Listed here are 17 crystals that contain lead with their bulk modulus and Young's modulus. The values come from calculations with PET-OMAD-S, run in UPET 0.3.1.

| crystal | bulk modulus (GPa) | Young's modulus (GPa) |
|---|---|---|
| Li2MgPb (Heusler) | 29.05 | 37 |
| Pb8Te7Se (Fmm2) | 38.86 | 38 |
| Sn2Pb2TeSeS2 (Pm) | 36.95 | 42 |
| Li2PbSbN (P4/mmm) | 54.59 | 45 |
| SiGe4Sn8Pb3 (P3m1) | 42.82 | 47 |
| Ge3Pb (P3m1) | 46.28 | 49 |
| ZnPbSeS (R3m) | 66.33 | 54 |
| SnPb3Te4 (Pm-3m) | 43.91 | 54 |
| ZnPbSe2 (R-3m) | 61.84 | 54 |
| Pb4Se3S (Pmmm) | 48.80 | 59 |
| Sn2Pb2SeS3 (I4/mmm) | 53.55 | 64 |
| CdPbSeS (R3m) | 62.61 | 66 |
| ScPb3S4 (Pm-3m) | 63.15 | 67 |
| SiGe2Pb (Pmn2_1) | 54.08 | 69 |
| MgPbSeS (R3m) | 58.71 | 79 |
| Ti2CdPb (I4/mmm) | 95.55 | 102 |
| PbO (rock salt) | 84.86 | 102 |

The 3 crystals that contain tellurium have a mean Young's modulus of 45 GPa. The others average 64 GPa. Crystals with a higher bulk modulus tend to have a higher Young's modulus as well.

Compared with SiGe2Pb, ZnPbSeS has a higher bulk modulus, 66.33 GPa against 54.08 GPa. Even so, its Young's modulus of 54 GPa is lower than that of SiGe2Pb, 69 GPa. Another exception is formed by Li2PbSbN and SnPb3Te4, since Li2PbSbN combines the higher bulk modulus (54.59 GPa, versus 43.91 GPa for SnPb3Te4) with a Young's modulus that is lower (45 GPa, versus 54 GPa). Not all of these crystals need exist outside of calculations, since calculations of this kind do not show whether they can be made.